Computed outward shift of the neighbours, maximum shift of a host atom and density of states near the Fermi level across point defects in crystals that contain tantalum

Here we collect 9 point defects in crystals that contain tantalum and their outward shift of the neighbours, maximum shift of a host atom and density of states near the Fermi level. Every value was calculated with r2SCAN, using VASP 6.6.1.

```
crystal    crystal structure                                                      defect  mean outward shift of neighbours (Å)  max. shift of a host atom (Å)  DOS within 0.4 eV of the Fermi level (states/eV per atom)
TiTaNbAl9               Fmm2  Al vacancy (next to 8 Al, 2 Ta and 2 Ti), cell of 35 atoms                                   0.0                          0.161                                                       0.36
TaNbN                   P31m                                Nb vacancy, cell of 26 atoms                                   0.1                          0.144                                                       0.36
TaNbVC3                 P3m1                                 V vacancy, cell of 23 atoms                                   0.1                          0.120                                                       0.31
TiTaNbC3                I4mm   C vacancy (next to 1 Nb, 4 Ta and 1 Ti), cell of 29 atoms                                   0.1                          0.100                                                       0.30
TaNbC2                P4/mmm                                Ta vacancy, cell of 31 atoms                                   0.0                          0.075                                                       0.30
TiTaCN                P4/mmm                           C-on-N antisite, cell of 32 atoms                                   0.0                          0.053                                                       0.33
TaB2                  P6/mmm                                Ta vacancy, cell of 23 atoms                                   0.0                          0.047                                                       0.21
HfTaNbC3                Imm2                         Hf-on-Ta antisite, cell of 30 atoms                                   0.0                          0.035                                                       0.27
Ta5NbN6                 Pmm2           Nb-on-Ta antisite (site 1 of 3), cell of 24 atoms                                   0.0                          0.011                                                       0.06
```

There is a rough trend that the maximum shift of a host atom is larger where the density of states near the Fermi level is higher. The trend breaks for the C-on-N antisite in TiTaCN and the C vacancy in TiTaNbC3. The C-on-N antisite in TiTaCN has a density of states near the Fermi level of 0.33 states/eV per atom and the C vacancy in TiTaNbC3 one of 0.30 states/eV per atom, yet the maximum shift of a host atom is 0.053 Å for the C-on-N antisite in TiTaCN and 0.100 Å for the C vacancy in TiTaNbC3, so smaller for the C-on-N antisite in TiTaCN.